Maximum atomic spin moment, gap between filled and empty levels and outward shift of the neighbours of point defects in crystals that contain zinc

This table holds calculated maximum atomic spin moment, gap between filled and empty levels and outward shift of the neighbours for 11 point defects in crystals that contain zinc. The method was PBE, and the program VASP 6.6.1.

<table>
<tr><th>crystal</th><th>crystal structure</th><th>defect</th><th>max. spin moment of an atom (μB)</th><th>gap between filled and empty levels (eV)</th><th>mean outward shift of neighbours (Å)</th></tr>
<tr><td>Mg2ZnO3</td><td>Immm</td><td>Zn vacancy, cell of 29 atoms</td><td>0.2</td><td>0.000</td><td>0.12</td></tr>
<tr><td>MgZnAl4O8</td><td>F-43m</td><td>Al vacancy, cell of 27 atoms</td><td>0.4</td><td>0.000</td><td>0.20</td></tr>
<tr><td>ZnCdO2</td><td>P3m1</td><td>Cd vacancy, cell of 35 atoms</td><td>0.3</td><td>0.000</td><td>0.07</td></tr>
<tr><td>ZnCdSn2O6</td><td>R3</td><td>Cd vacancy, cell of 39 atoms</td><td>0.2</td><td>0.000</td><td>0.06</td></tr>
<tr><td>MgZn5O6</td><td>P31m</td><td>Zn vacancy (site 1 of 2), cell of 35 atoms</td><td>0.3</td><td>0.000</td><td>0.22</td></tr>
<tr><td>ZnBe3O4</td><td>Amm2</td><td>Be vacancy (site 2 of 2), cell of 31 atoms</td><td>0.3</td><td>0.000</td><td>0.31</td></tr>
<tr><td>Mg3ZnO4</td><td>R-3m</td><td>Mg vacancy (site 1 of 2), cell of 31 atoms</td><td>0.2</td><td>0.000</td><td>0.13</td></tr>
<tr><td>ZnGa2Te4</td><td>I-4</td><td>Ga vacancy (site 2 of 2), cell of 34 atoms</td><td>0.2</td><td>0.196</td><td>−0.49</td></tr>
<tr><td>MgZnO2</td><td>Cmmm</td><td>Zn vacancy, cell of 31 atoms</td><td>0.3</td><td>0.000</td><td>0.25</td></tr>
<tr><td>MgZn2O3</td><td>Cm</td><td>Zn vacancy (site 1 of 4), cell of 23 atoms</td><td>0.3</td><td>0.000</td><td>0.19</td></tr>
<tr><td>ZnTe</td><td>zinc blende</td><td>Zn-on-Te antisite, cell of 32 atoms</td><td>0.2</td><td>0.000</td><td>−0.08</td></tr>
</table>

The data show that a larger maximum atomic spin moment is usually found alongside a larger outward shift of the neighbours. Compared with the Al vacancy in MgZnAl4O8, the Be vacancy in ZnBe3O4 has a larger outward shift of the neighbours, 0.31 Å against 0.20 Å. Its maximum atomic spin moment, however, is smaller: 0.3 μB against 0.4 μB. Among these crystals the outward shift of the neighbours is largest for the Be vacancy in ZnBe3O4 (0.31 Å) and smallest for the Ga vacancy in ZnGa2Te4 (−0.49 Å).